This report covers 9 sheets that contain tellurium. Their minimum direct gap, mean nearest-neighbour distance and layer spacing were obtained from rev-vdW-DF2 calculations carried out in VASP 6.6.1 and are given in the following table.

| crystal | form | minimum direct gap (eV) | mean nearest-neighbour distance (Å) | layer spacing (Å) |
|---|---|---|---|---|
| GeSnBi4Te8 | 2 layers | 0.6 | 3.062 | 13.9123 |
| Sb2TeSe2 | 2 layers | 0.4 | 2.928 | 9.7623 |
| Sb4Te2Se3S | 2 layers | 0.4 | 2.875 | 9.7405 |
| Ga3In3Te2Se4 | 2 layers | 1.0 | 2.589 | 8.4874 |
| W2Te3S | 2 layers | 1.0 | 2.572 | 7.1413 |
| WMoTe3Se | 3 layers | 0.7 | 2.640 | 6.9801 |
| WTeSe | parallel, Se over W | 0.9 | 2.615 | 6.7969 |
| MoTeSe | 4 layers | 0.8 | 2.610 | 6.6818 |
| W3TeSe2S3 | 2 layers | 0.7 | 2.485 | 6.5714 |

A larger mean nearest-neighbour distance is, for the most part, accompanied by a smaller minimum direct gap. WTeSe and W3TeSe2S3 form an exception: the larger mean nearest-neighbour distance belongs to WTeSe (2.615 Å, compared with 2.485 Å), whereas its minimum direct gap (0.9 eV) is larger than that of W3TeSe2S3 (0.7 eV).